All maximum shift of a host atom and outward shift of the neighbours values in the following table come from Stillinger-Weber calculations in LAMMPS. The table covers 11 point defects in crystals that contain selenium.

| crystal | crystal structure | defect | max. shift of a host atom (Å) | mean outward shift of neighbours (Å) |
|---|---|---|---|---|
| Zn5CdSe2S4 | P3m1 | Se-on-Zn antisite (site 5 of 5), cell of 36 atoms | 0.26 | 0.19 |
| Zn3TeSeS | P3m1 | Zn vacancy (next to 3 S and 1 Se), cell of 35 atoms | 0.19 | 0.15 |
| Cd4TeSe2S | Pm | Te-on-Se antisite (site 1 of 2), cell of 32 atoms | 0.12 | 0.12 |
| CdHgTeSe | P3m1 | Hg-on-Se antisite, cell of 36 atoms | 0.12 | 0.10 |
| Zn5TeSeS3 | R3m | Se-on-S antisite (site 3 of 3), cell of 30 atoms | 0.12 | 0.08 |
| Hg8Te2Se3S3 | P3m1 | Se-on-S antisite (site 1 of 3), cell of 48 atoms | 0.09 | 0.08 |
| Cd3SeS2 | P3m1 | Cd vacancy (next to 3 S and 1 Se), cell of 23 atoms | 0.02 | 0.01 |
| Zn3SeS2 | C222_1 | S vacancy (site 2 of 2), cell of 23 atoms | 0.02 | 0.01 |
| Cd5Hg2Te6Se | Imm2 | Cd-on-Hg antisite, cell of 28 atoms | 0.01 | 0.01 |
| Cd4HgTe4Se | Imm2 | Hg-on-Cd antisite (next to 4 Te), cell of 30 atoms | 0.01 | -0.01 |
| Zn2SeS | P3m1 | S-on-Se antisite (site 2 of 2), cell of 32 atoms | 0.07 | -0.07 |

Among the 5 crystals that contain zinc, the maximum shift of a host atom averages 0.13 Å. The remaining crystals average 0.06 Å. Crystals with a larger outward shift of the neighbours mostly have a larger maximum shift of a host atom as well. There are exceptions, such as the Cd-on-Hg antisite in Cd5Hg2Te6Se and the S-on-Se antisite in Zn2SeS: the Cd-on-Hg antisite in Cd5Hg2Te6Se has the larger outward shift of the neighbours (0.01 Å against -0.07 Å), yet its maximum shift of a host atom is smaller (0.01 Å against 0.07 Å).